Overview of band gap, volume per atom and density in crystals of three elements

For 8 crystals of three elements, the band gap, volume per atom and density were calculated with LAK in VASP 6.6.1. The results are given below. Mean atomic masses are taken from the chemical formulas, not from the calculations.

| crystal | structure | band gap (eV) | volume per atom (Å³) | mean atomic mass (u) | density (g/cm³) |
|---|---|---|---|---|---|
| SiGeO4 | P2_1 | 5.0 | 15.2 | 27.5 | 2.990 |
| MgCdS2 | P3m1 | 2.7 | 24.6 | 50.2 | 3.383 |
| Rb2PtC2 | P-3m1 | 1.3 | 26.8 | 78.0 | 4.838 |
| SrSnSe3 | cubic perovskite | 0.0 | 30.3 | 88.6 | 4.862 |
| AlCuTe2 | R3m | 0.0 | 29.0 | 86.4 | 4.953 |
| MgZnSe2 | R-3m | 1.0 | 20.2 | 61.9 | 5.079 |
| Ba3InO | Pm-3m | 0.0 | 35.0 | 108.6 | 5.150 |
| Al4RuOs3 | Im-3m | 0.0 | 13.6 | 97.5 | 11.879 |

Ranked by band gap, the crystals largely fall in the reverse order in density, but the match is not exact. One exception is MgZnSe2 compared with SrSnSe3. Its band gap of 1.0 eV exceeds the 0.0 eV of SrSnSe3, while its density of 5.079 g/cm³ is higher than the 4.862 g/cm³ of SrSnSe3. Across the table, Al4RuOs3 is at the top end of the density range with 11.879 g/cm³, and SiGeO4 is at the bottom end with 2.990 g/cm³.